### Calculated formation energy, volume per atom and density for crystals that contain tellurium

The table below lists formation energy, volume per atom and density for 11 crystals that contain tellurium. These are calculated values, obtained with SevenNet-0 using SevenNet 0.13.0.

```
crystal,formation energy (eV/atom),volume per atom (Å³),density (g/cm³)
Pb4Te2SeS (Pmmm),-0.4528,32.2,7.7
Hg2TeS (Cm),-0.1352,31.9,7.3
ZnSn2Te3 (P-3m1),-0.2829,29.6,6.4
ScBiSb2Te4Se2 (Pm),-0.5050,32.4,6.0
Cu4SiGeTe6 (Cm),-0.1187,27.1,5.7
YGeSbTe4 (I-4m2),-0.4860,32.9,5.7
Ba3Zr2Te7 (I4/mmm),-1.3107,37.7,5.5
SiTeO4 (Cmmm),-1.5478,11.1,5.5
ZnCdTeSe (Ima2),-0.5600,29.7,5.4
NaCrTe2 (R-3m),-0.5759,26.6,5.1
CaMgTe4 (P2_1/c),-0.7959,32.8,4.8
```

On the whole, the density rises along with the formation energy: where the formation energy is higher, the density is usually higher too. An example that does not fit is Cu4SiGeTe6 against Pb4Te2SeS: -0.1187 eV/atom against -0.4528 eV/atom in formation energy, but 5.7 g/cm³ against 7.7 g/cm³ in density, so the density of Cu4SiGeTe6 is lower. SiTeO4 and NaCrTe2 break the pattern as well. Although NaCrTe2 has the higher formation energy (-0.5759 eV/atom, compared with -1.5478 eV/atom for SiTeO4), its density of 5.1 g/cm³ is lower than the 5.5 g/cm³ of SiTeO4. Of all the entries, Cu4SiGeTe6 comes out with the highest formation energy (-0.1187 eV/atom) and SiTeO4 with the lowest (-1.5478 eV/atom).